In this example, UPET and PET-OMAD-S were used to calculate the shear modulus and formation energy for 7 crystals of space group Cm, and the results are collected in the table below.

```
crystal	shear modulus (GPa)	formation energy (eV/atom)
WMo2Si5Ge	156	-0.4799
Al4GaIn2BN8	93	-0.7802
Al3Ga3SbN5	70	-0.5551
Ga3In3As2P4	33	-0.2643
Al3In2Sb2P3	30	-0.2373
ZnHg3S4	18	-0.3301
BiSb3Te4Se2	17	-0.1892
```

Next, compare shear modulus and formation energy. In this table, a higher shear modulus usually goes along with a lower formation energy. Looking closely, WMo2Si5Ge and Al4GaIn2BN8 do not fit the pattern. The shear modulus is 156 GPa for WMo2Si5Ge and 93 GPa for Al4GaIn2BN8, while the formation energy is -0.4799 eV/atom for WMo2Si5Ge and -0.7802 eV/atom for Al4GaIn2BN8, so the formation energy of WMo2Si5Ge is higher.

These results do not tell us which of the crystals can be made. Some of them have only ever existed on paper.